Using LDA in the unnamed code, formation energy, maximum zone-centre phonon frequency without LO shift and shear modulus were calculated for 11 crystals of four elements, and the table gives the results.

```
crystal	structure	formation energy (eV/atom)	max. phonon at Γ, no LO shift (cm⁻¹)	shear modulus (GPa)
MgSc4Al2Cd	R-3m	-0.36	289	46.0
Nb2PtIrMo4	Pm	-0.23	308	102.3
Mg8SiGe2Sn	I4/mmm	-0.25	325	42.6
MnAlNiAu	Pmmm	-0.19	332	73.8
Ag2GePbO4	P-3m1	-0.79	544	24.8
CaBiAsO6	P312	-1.85	658	54.3
ScAlGa2O6	Cm	-2.89	764	74.6
Sr2TiBiO6	P4/mmm	-2.69	777	78.5
Rb2TaNbO6	P4/mmm	-2.88	792	134.1
WSiGe2O8	Cmm2	-2.23	843	139.9
ScAl2BiO6	P4/mmm	-2.81	900	133.9
```

- At the top of the range, MnAlNiAu reaches a formation energy of -0.19 eV/atom. At the bottom stands ScAlGa2O6 with -2.89 eV/atom.
- A tendency is clear: where the formation energy is higher, the maximum zone-centre phonon frequency without LO shift is mostly lower.
- Compare MnAlNiAu with MgSc4Al2Cd: MnAlNiAu has the higher formation energy, -0.19 eV/atom against -0.36 eV/atom, and still its maximum zone-centre phonon frequency without LO shift (332 cm⁻¹) is higher than that of MgSc4Al2Cd (289 cm⁻¹).
- In WSiGe2O8 versus ScAlGa2O6 the tendency breaks down too. Although WSiGe2O8 has the higher formation energy, at -2.23 eV/atom against -2.89 eV/atom, the maximum zone-centre phonon frequency without LO shift of WSiGe2O8 (843 cm⁻¹) is higher than that of ScAlGa2O6 (764 cm⁻¹).
- Taking the 7 crystals that contain oxygen as one group, their mean formation energy is -2.31 eV/atom, against -0.26 eV/atom for the rest.